Refractive index, volume per atom and minimum direct gap computed for crystals that contain aluminium

For 9 crystals that contain aluminium, the table reports refractive index, volume per atom and minimum direct gap as obtained from calculations with r2SCAN+D4. These calculations were carried out in the unnamed code.

```
crystal     structure  long-wavelength refractive index  volume per atom (Å³)  minimum direct gap (eV)
AlGa3As2P2         Cm                               3.1                  21.3                      1.7
AlGaCu2S4         I-4                               2.6                  18.2                      1.8
AlAgS2       P6_3/mmc                               2.5                  19.4                      2.2
AlCuS2       P6_3/mmc                               2.5                  18.3                      1.9
AlSe             Pnnm                               2.5                  26.2                      1.9
AlAgSiS4          I-4                               2.2                  21.7                      3.5
Al4CN2O         I-42m                               2.1                  10.7                      3.0
LaAlO3           R-3c                               2.1                  10.8                      4.4
AlN          wurtzite                               2.0                  10.3                      4.9
```

The refractive index ranges from 2.0 for AlN to 3.1 for AlGa3As2P2. The data show a tendency for the minimum direct gap and the refractive index to move in opposite directions. A crystal with a larger minimum direct gap mostly has a lower refractive index. AlAgSiS4 runs against this tendency when compared with Al4CN2O. Its minimum direct gap is larger, with 3.5 eV as opposed to 3.0 eV. Its refractive index, however, is higher, with 2.2 as opposed to 2.1.